Crystals of three elements and their calculated volume per atom and density

I used GPAW 26.7.0 with r2SCAN to calculate the volume per atom and density of 9 crystals of three elements, and the table lists the results. I obtained the mean atomic mass from the formula, not from the calculations.

| crystal | structure | volume per atom (Å³) | mean atomic mass (u) | density (g/cm³) |
|---|---|---|---|---|
| NaSbO3 | P4/mbm | 11.4 | 38.55 | 5.6 |
| HfSiO4 | P4/mmm | 9.4 | 45.10 | 7.9 |
| SrCd3F8 | Pm-3m | 13.8 | 48.07 | 5.8 |
| Na2PtC2 | P-3m1 | 18.1 | 53.02 | 4.9 |
| LuYO3 | Pnma | 13.5 | 62.37 | 7.7 |
| V2WP3 | P-62c | 13.8 | 63.11 | 7.6 |
| TiZnRh2 | Heusler | 14.0 | 79.77 | 9.5 |
| Al7Pt4Ir | P2/m | 17.1 | 96.78 | 9.4 |
| TaGe2Sb | R3m | 20.7 | 111.99 | 9.0 |

At 20.7 Å³, the volume per atom of TaGe2Sb is the largest in the set. The smallest volume per atom belongs to HfSiO4, with 9.4 Å³. Where one crystal has a higher mean atomic mass than another, its volume per atom is in most cases larger too.

V2WP3 does not fit this tendency: its mean atomic mass is higher than that of Na2PtC2 (63.11 u against 53.02 u), yet its volume per atom is smaller (13.8 Å³ against 18.1 Å³). Averaged over the 3 crystals that contain oxygen, the volume per atom is 11.4 Å³. For the rest of the table, the mean is 16.2 Å³.